The table lists the Young's modulus, minimum optical phonon frequency and mean nearest-neighbour distance of 6 crystals that contain magnesium, calculated with MACE-MPA-0+D3(BJ) in MACE. No calculation lies behind the mean atomic mass. The formula fixes it.

```
crystal     structure  mean atomic mass (u)  Young's modulus (GPa)  min. optical phonon at Γ (cm⁻¹)  mean nearest-neighbour distance (Å)
MgGeN2           P3m1                 31.24                  172.7                            146.2                                1.883
Mg2SnSe3         Immm                 67.37                   77.3                             71.7                                2.730
Mg2ZnCd2S5       Imm2                 49.91                   49.4                             38.4                                2.431
MgCd2Te2Se         Cm                 97.22                   33.8                             32.3                                2.666
Mg3Zn4O7         Imm2                 31.89                  114.9                             58.0                                1.975
Mg2ZnCl6         C2/m                 36.30                   44.2                             82.6                                2.480
```

Crystals with a higher mean atomic mass mostly have a lower Young's modulus. Compare Mg2SnSe3 with Mg2ZnCl6: mean atomic mass 67.37 u against 36.30 u, Young's modulus 77.3 GPa against 44.2 GPa. The mean atomic mass of Mg2SnSe3 is higher, yet its Young's modulus is higher.